## Point defects in crystals that contain vanadium: distance to the site's neighbours, maximum atomic spin moment and change in volume per atom

Values of distance to the site's neighbours, maximum atomic spin moment and change in volume per atom for 12 point defects in crystals that contain vanadium. They were calculated in GPAW with PBE.

| crystal | crystal structure | defect | mean distance to neighbours (Å) | max. spin moment of an atom (μB) | change in volume (%) |
|---|---|---|---|---|---|
| VWC2 | Pmm2 | 25% B | 2.191 | 0.131 | 2.53 |
| VGe3 | Pm-3n | Si-doped, cell of 32 atoms | 2.924 | 1.473 | -0.70 |
| VB2 | P6/mmm | Fe-doped, cell of 24 atoms | 2.298 | 1.848 | -0.22 |
| VAlO3 | R3c | Sn-doped, cell of 40 atoms | 2.079 | 1.935 | 1.78 |
| KVCu2Se4 | Ama2 | 25% Co | 2.355 | 1.638 | -0.63 |
| V3Al | Pm-3n | Si-doped, cell of 32 atoms | 2.623 | 0.146 | -0.80 |
| VCo2Sn | Heusler | Pb-doped, cell of 32 atoms | 2.664 | 1.057 | 0.68 |
| V3Ga | Pm-3n | 25% Hg | 2.797 | 0.000 | 2.56 |
| VF3 | R-3c | 25% Hf | 2.019 | 2.175 | 13.23 |
| Sc3V3Tl2C2 | P-4m2 | 25% Au | 3.054 | 1.032 | -1.23 |
| CaV2O6 | C2/m | 25% Mo | 1.884 | 0.363 | 2.90 |
| ScVSi2S2 | P4mm | Cr-doped, cell of 24 atoms | 2.601 | 2.198 | 0.39 |

There is a tendency here. Crystals with a larger change in volume per atom usually have a smaller distance to the site's neighbours. Compare V3Ga with 25% Hg with Fe-doped VB2. V3Ga with 25% Hg has the larger change in volume per atom (2.56 % against -0.22 %), but its distance to the site's neighbours is larger (2.797 Å against 2.298 Å). The distance to the site's neighbours of Sc3V3Tl2C2 with 25% Au is 3.054 Å, the largest here. The distance to the site's neighbours of CaV2O6 with 25% Mo is 1.884 Å, the smallest here. For VWC2 with 25% B and V3Ga with 25% Hg, the change in volume per atom is close (2.53 %, 2.56 %). The distance to the site's neighbours is 2.191 Å for VWC2 with 25% B and 2.797 Å for V3Ga with 25% Hg.